# Computed electron affinity and minimum direct gap of films with (11-20) faces

Recorded below are the electron affinity and minimum direct gap of 7 films with (11-20) faces. Every value was calculated with LDA using GPAW. No relaxation was performed at this stage. The structures had already been relaxed with PBE.

\begin{tabular}{lrrrr}
\hline
crystal & crystal structure & film & electron affinity (eV) & minimum direct gap (eV) \\
\hline
GaInAsN(11-20) & – & 7 Å, As at the surface & 4.526 & 0.48 \\
ZnCd2Te3(11-20) & P3m1 & 9.2 Å & 4.141 & 1.37 \\
AlGaInAs3(11-20) & P3m1 & 4.2 Å & 3.710 & 1.82 \\
AlGaAsN(11-20) & P3m1 & 3.6 Å & 3.334 & 2.11 \\
ZnS(11-20) & wurtzite & 5.8 Å & 3.931 & 2.54 \\
InSb(11-20) & wurtzite & 4.7 Å & 3.666 & 1.39 \\
Si2GeC(11-20) & R3m & 3.4 Å & 4.354 & 0.90 \\
\hline
\end{tabular}

Sorting the table by electron affinity shows the minimum direct gap decreasing for the most part. An exception is ZnS(11-20): its electron affinity is larger than that of InSb(11-20) (3.931 eV against 3.666 eV), yet its minimum direct gap is larger (2.54 eV against 1.39 eV).